Calculations with HSE03 in the unnamed code supplied the band gaps shown here for 17 crystals of two elements. Structures used here were relaxed beforehand with PBE. Values of mean atomic mass follow from the formula alone.

| crystal | structure | band gap (eV) | mean atomic mass (u) |
|---|---|---|---|
| La7Rh3 | P6_3mc | 0.00 | 128 |
| CdSe | wurtzite | 1.32 | 96 |
| HfO2 | P2_1/c | 5.42 | 70 |
| HfO2 | Pca2_1 | 5.79 | 70 |
| SnC | wurtzite | 1.44 | 65 |
| SnC | P6_3mc | 1.34 | 65 |
| WO3 | P6/mmm | 1.45 | 58 |
| In2O3 | Fdd2 | 1.66 | 56 |
| Nb2S5 | C2/m | 0.00 | 49 |
| ZnS | NiAs type | 1.31 | 49 |
| Si5Ge3 | Cm | 0.47 | 45 |
| ZrO2 | C2/m | 5.69 | 41 |
| Cr2S3 | R-3 | 1.14 | 40 |
| Si7Sn | P-43m | 0.58 | 39 |
| NiO | NiAs type | 4.04 | 37 |
| MoO3 | P6/mmm | 0.62 | 36 |
| MgO | rock salt | 5.98 | 20 |

Similar band gap need not mean similar mean atomic mass: CdSe (1.32 eV, 96 u) and ZnS (1.31 eV, 49 u) show this. No clear relation between band gap and mean atomic mass appears in this table. The 8 crystals that contain oxygen have a mean band gap of 3.83 eV, the others one of 0.84 eV.